The table below lists the change in volume per atom and maximum atomic spin moment of 14 point defects in crystals that contain oxygen. All values were calculated with r2SCAN in the unnamed plane-wave code.

```json
[
  {"crystal": "BiFeO3", "crystal structure": "R3c", "defect": "Cu-doped, cell of 40 atoms", "change in volume (%)": -0.993, "max. spin moment of an atom (μB)": 3.9},
  {"crystal": "HfO2", "crystal structure": "P4_2/nmc", "defect": "12.5% Fe", "change in volume (%)": -1.196, "max. spin moment of an atom (μB)": 3.3},
  {"crystal": "BaRu2O6", "crystal structure": "P-31m", "defect": "Fe-doped, cell of 27 atoms", "change in volume (%)": -0.872, "max. spin moment of an atom (μB)": 2.2},
  {"crystal": "ZrO2", "crystal structure": "P2_1/c", "defect": "12.5% Ru", "change in volume (%)": -0.815, "max. spin moment of an atom (μB)": 1.2},
  {"crystal": "WO3", "crystal structure": "P4/nmm", "defect": "Lu-doped, cell of 32 atoms", "change in volume (%)": 4.694, "max. spin moment of an atom (μB)": 1.2},
  {"crystal": "VO2", "crystal structure": "rutile", "defect": "6.25% Se", "change in volume (%)": 13.905, "max. spin moment of an atom (μB)": 1.1},
  {"crystal": "GeO2", "crystal structure": "P4_12_12", "defect": "Cu-doped, cell of 24 atoms", "change in volume (%)": -0.609, "max. spin moment of an atom (μB)": 1.1},
  {"crystal": "CaSb2O6", "crystal structure": "P-31m", "defect": "4.17% N", "change in volume (%)": 0.561, "max. spin moment of an atom (μB)": 0.7},
  {"crystal": "ThHf2O6", "crystal structure": "P-31m", "defect": "5.56% N", "change in volume (%)": 0.706, "max. spin moment of an atom (μB)": 0.7},
  {"crystal": "SiO2", "crystal structure": "P4_12_12", "defect": "25% Nb", "change in volume (%)": 17.280, "max. spin moment of an atom (μB)": 0.4},
  {"crystal": "Mg2V2O7", "crystal structure": "C2/m", "defect": "P-doped, cell of 33 atoms", "change in volume (%)": 4.582, "max. spin moment of an atom (μB)": 0.4},
  {"crystal": "Li3BiO4", "crystal structure": "P2/c", "defect": "6.25% F", "change in volume (%)": 1.803, "max. spin moment of an atom (μB)": 0.3},
  {"crystal": "ZrSiO4", "crystal structure": "I4_1/amd", "defect": "Bi-doped, cell of 48 atoms", "change in volume (%)": 3.731, "max. spin moment of an atom (μB)": 0.2},
  {"crystal": "Li2O", "crystal structure": "antifluorite", "defect": "3.85% Cd", "change in volume (%)": 8.341, "max. spin moment of an atom (μB)": 0.2}
]
```

Looking down the table, you will see that a smaller maximum atomic spin moment mostly comes with a larger change in volume per atom, although not in every case. Compare VO2 with 6.25% Se with Li3BiO4 with 6.25% F. The change in volume per atom is 13.905 % for VO2 with 6.25% Se and 1.803 % for Li3BiO4 with 6.25% F, so VO2 with 6.25% Se has the larger change in volume per atom. Even so, its maximum atomic spin moment is larger: 1.1 μB against 0.3 μB. Likewise, Lu-doped WO3 has a larger change in volume per atom than CaSb2O6 with 4.17% N (4.694 % and 0.561 %), while its maximum atomic spin moment of 1.2 μB is larger than the 0.7 μB found for CaSb2O6 with 4.17% N.